Collected here are 11 films that contain germanium together with their minimum direct gap, ionisation energy and electron affinity, as calculated in VASP with PBEsol. The geometries were taken from an earlier relaxation with LDA, a method different from the one used here.

```
crystal          crystal structure                     film  minimum direct gap (eV)  ionisation energy (eV)  electron affinity (eV)
Si3Ge(11-20)                  P3m1          5.8 Å, H-capped                    2.333                     5.1                    3.06
Si2Ge3Sn(010)                 Imm2         18.0 Å, H-capped                    0.386                     4.1                    3.69
Cs2GeCl6(111)                    –  11 Å, Cs at the surface                    2.274                     6.5                    4.23
Ge3Se2O4(101)                    –   7 Å, Se at the surface                    0.858                     5.2                    4.57
ZnGeAs2(110)                     –   8 Å, As at the surface                    0.871                     4.9                    4.58
Zn2Ge2As3P(110)                  –    8 Å, P at the surface                    0.876                     5.0                    4.65
SiGeO4(100)                 Pmn2_1                    5.5 Å                    3.071                     8.0                    4.99
Ge3S2O4(101)                     –    7 Å, S at the surface                    1.159                     6.2                    5.09
CsAgGeCl6(111)                   –  11 Å, Ag at the surface                    1.532                     7.2                    5.64
CsLiGeCl6(111)                   –  11 Å, Li at the surface                    1.930                     7.7                    5.72
GeO2(101)                        –    7 Å, O at the surface                    1.218                     7.5                    6.32
```

The minimum direct gap ranges from 0.386 eV for Si2Ge3Sn(010) up to 3.071 eV for SiGeO4(100). The minimum direct gap and the ionisation energy largely go together: a larger minimum direct gap usually comes with a higher ionisation energy. One exception is Si3Ge(11-20), which has a larger minimum direct gap than GeO2(101) (2.333 eV against 1.218 eV) but a lower ionisation energy (5.1 eV against 7.5 eV).